Density, minimum direct gap and lattice parameter a in a set of crystals of space group P-4m2 that contain sulfur

Below are density, minimum direct gap and lattice parameter a for 6 crystals of space group P-4m2 that contain sulfur. They come from calculations with PBE, carried out in ABINIT. The mean atomic mass is not a calculated result. It follows directly from the formula.

| crystal | mean atomic mass (u) | density (g/cm³) | minimum direct gap (eV) | a (Å) |
|---|---|---|---|---|
| ZnBeS2 | 35 | 3.35 | 3.23 | 3.626 |
| CdZnS2 | 60 | 4.38 | 1.35 | 3.998 |
| InAgS2 | 72 | 4.72 | 0.17 | 4.075 |
| ZnPbS2 | 84 | 5.13 | 1.59 | 4.127 |
| ZrHfS4 | 66 | 5.33 | 0.91 | 4.396 |
| Zr3HfS8 | 59 | 4.72 | 0.87 | 4.411 |

Crystals with a larger lattice parameter a tend to have a higher density as well, though not in every case. The tendency does not hold for Zr3HfS8 and ZnPbS2. Although Zr3HfS8 has the larger lattice parameter a, 4.411 Å compared with 4.127 Å, its density of 4.72 g/cm³ is lower than the 5.13 g/cm³ of ZnPbS2. The densities are likely slightly too low, since PBE usually gives volumes slightly larger than measured.